Below we give the volume per atom and minimum optical phonon frequency for 7 crystals that contain copper, as calculated with PBEsol in Quantum ESPRESSO 7.5.

| crystal | structure | volume per atom (Å³) | min. optical phonon at Γ (cm⁻¹) |
|---|---|---|---|
| GaCuTe2 | I-42d | 26.86 | 54.2 |
| VCu3S4 | P-43m | 18.68 | 94.7 |
| RbTiCuN2 | P-4m2 | 16.32 | 67.1 |
| CuAu3 | Cu3Au type | 15.65 | 88.0 |
| Al2Cu | antifluorite | 15.58 | 267.4 |
| AlCuRu | half-Heusler | 14.68 | 222.4 |
| TiTaCu2 | Heusler | 14.24 | 128.7 |

Of all entries, GaCuTe2 shows the largest volume per atom, at 26.86 Å³, while TiTaCu2 shows the smallest volume per atom, at 14.24 Å³. The volume per atom and the minimum optical phonon frequency run in opposite directions: where the volume per atom is larger, the minimum optical phonon frequency is usually lower.

Al2Cu and TiTaCu2 illustrate a departure: the volume per atom is 15.58 Å³ for Al2Cu and 14.24 Å³ for TiTaCu2, but the minimum optical phonon frequency of Al2Cu (267.4 cm⁻¹) is higher than that of TiTaCu2 (128.7 cm⁻¹). CuAu3 and Al2Cu show that a similar volume per atom (15.65 Å³, 15.58 Å³) does not imply a similar minimum optical phonon frequency (88.0 cm⁻¹, 267.4 cm⁻¹).